# Computed values: work function, surface energy, mean nearest-neighbour distance and density of states near the Fermi level of films with (001) faces

Here we look at 17 films with (001) faces. For each one, the table gives the work function, surface energy, mean nearest-neighbour distance and density of states near the Fermi level as calculated with PBE using VASP 6.6.1.

```
crystal         crystal structure    film  work function (eV)  surface energy (J/m²)  mean nearest-neighbour distance (Å)  DOS within 0.2 eV of the Fermi level (states/eV per atom)
Pd(001)                       fcc   5.8 Å                5.11                   1.53                               2.7623                                                        2.3
Ni3Pt(001)                   C2/c   3.7 Å                5.18                   2.02                               2.4375                                                        1.6
Mo(001)                       bcc   7.9 Å                3.95                   3.33                               2.6601                                                        1.4
MnFe2(001)                   Fmmm   6.0 Å                4.81                   2.55                               2.4074                                                        1.4
AlCo(001)                   P2_13   9.2 Å                4.50                   2.13                               2.3881                                                        1.2
Fe2Ni3(001)                  Immm  19.0 Å                4.44                   2.32                               2.4726                                                        1.0
IrW(001)                     Pmma   9.7 Å                5.11                   2.49                               2.7118                                                        0.9
TiRuSi(001)                  Pnma  14.5 Å                3.60                   2.42                               2.4629                                                        0.8
Fe4B3(001)                   C2/c   7.5 Å                4.48                   3.33                               1.9317                                                        0.7
MnGe(001)                   P2_13   9.5 Å                4.34                   1.31                               2.4550                                                        0.7
FeB(001)                     Pnma   6.0 Å                4.67                   2.73                               1.8969                                                        0.6
Sc2AlAs3(001)                Immm   5.7 Å                3.95                   1.25                               2.6640                                                        0.5
Ti4NbN5(001)                 Immm  22.8 Å                3.04                   2.54                               2.0909                                                        0.5
Al3Ag2(001)                  C2/m  15.0 Å                4.26                   0.92                               2.6935                                                        0.4
Al3Ni2Cu2(001)               C2/m  17.6 Å                4.43                   1.71                               2.4657                                                        0.4
Ag(001)                       fcc   6.2 Å                4.32                   0.83                               2.9035                                                        0.4
YSb(001)                rock salt  18.6 Å                4.17                   0.53                               3.0700                                                        0.1
```

- One trend stands out: when the mean nearest-neighbour distance is larger, the surface energy is in most cases lower.
- Looking closely, Mo(001) and AlCo(001) do not fit the pattern. The mean nearest-neighbour distance is 2.6601 Å for Mo(001) and 2.3881 Å for AlCo(001), while the surface energy is 3.33 J/m² for Mo(001) and 2.13 J/m² for AlCo(001), so the surface energy of Mo(001) is higher.
- A second exception appears when we compare IrW(001) with MnGe(001). Of the two, IrW(001) has the larger mean nearest-neighbour distance (2.7118 Å against 2.4550 Å), yet its surface energy is higher than that of MnGe(001) (2.49 J/m² against 1.31 J/m²).
- Even with almost the same mean nearest-neighbour distance, 2.6601 Å for Mo(001) and 2.6640 Å for Sc2AlAs3(001), these two crystals differ clearly in surface energy, at 3.33 J/m² and 1.25 J/m².